**Computed volume per atom, density, minimum optical phonon frequency and maximum zone-centre phonon frequency without LO shift of crystals of four elements**

The table lists volume per atom, density, minimum optical phonon frequency and maximum zone-centre phonon frequency without LO shift for 7 crystals of four elements, all calculated with SevenNet-l3i5 in SevenNet.

```
crystal             volume per atom (Å³)  density (g/cm³)  min. optical phonon at Γ (cm⁻¹)  max. phonon at Γ, no LO shift (cm⁻¹)
Ta2NbVO10 (Pm)                    13.910              5.7                          -155.65                                   924
Na2TaNbO6 (P4/mmm)                12.761              5.4                          -152.84                                   848
Hf2TiCN2 (Imm2)                   11.353             10.8                           114.25                                   601
CaCuTeO (Pmmm)                    22.455              4.6                          -147.31                                   520
Al4CoNi2Ir (Pmmm)                 12.508              7.9                            99.95                                   398
Ti2NiPd3Ge3 (Amm2)                15.429              8.3                            44.35                                   255
MgPb4Te2Se3 (Cm)                  30.566              7.3                          -110.35                                   200
```

Set side by side, density and minimum optical phonon frequency mostly move in the same direction, a higher density going with a higher minimum optical phonon frequency. Not every pair follows the tendency. The density of Ta2NbVO10 is higher than that of CaCuTeO (5.7 g/cm³ versus 4.6 g/cm³), while its minimum optical phonon frequency of -155.65 cm⁻¹ is lower than the -147.31 cm⁻¹ of CaCuTeO. At the top of the range sits Hf2TiCN2, with a density of 10.8 g/cm³. CaCuTeO is at the bottom with 4.6 g/cm³. Where the table lists a negative phonon frequency, read it as imaginary. Such a mode means that this form of the structure is not stable.